Table of density of states near the Fermi level and Fermi velocity for crystals with the Heusler structure

This page collects the calculated density of states near the Fermi level and Fermi velocity of 14 crystals with the Heusler structure, obtained with LDA in FLEUR. The structures were relaxed beforehand with PBEsol, a different method. The mean atomic mass follows from the formula alone and was not calculated.

\begin{tabular}{lrrr}
\hline
crystal & DOS within 0.2 eV of the Fermi level (states/eV per atom) & mean Fermi velocity (×10⁵ m/s) & mean atomic mass (u) \\
\hline
Zn2CdAg & 0.188 & 15.2 & 87.76 \\
ZrAlCu2 & 0.314 & 7.1 & 61.32 \\
ScInPd2 & 0.498 & 6.4 & 93.15 \\
ZrCdAg2 & 0.380 & 5.6 & 104.84 \\
HfAlPd2 & 0.587 & 4.7 & 104.58 \\
LiSc2Ru & 0.681 & 4.0 & 49.48 \\
AlNi2Mo & 0.829 & 3.3 & 60.08 \\
NbAlNi2 & 0.629 & 3.2 & 59.32 \\
FeRu2Sn & 0.834 & 3.0 & 94.17 \\
TiAlPd2 & 0.857 & 3.0 & 71.92 \\
NbAlCu2 & 0.734 & 3.0 & 61.75 \\
VGaPt2 & 1.242 & 2.5 & 127.71 \\
Ti2AlRu & 0.941 & 2.3 & 55.95 \\
Co2RuSi & 1.622 & 1.8 & 61.76 \\
\hline
\end{tabular}

The highest Fermi velocity belongs to Zn2CdAg at 15.2 ×10⁵ m/s, the lowest Fermi velocity to Co2RuSi at 1.8 ×10⁵ m/s. In most cases, a crystal with a higher density of states near the Fermi level has a lower Fermi velocity. One exception is ScInPd2 compared with ZrCdAg2: a higher density of states near the Fermi level (0.498 states/eV per atom against 0.380 states/eV per atom), but a higher Fermi velocity (6.4 ×10⁵ m/s against 5.6 ×10⁵ m/s).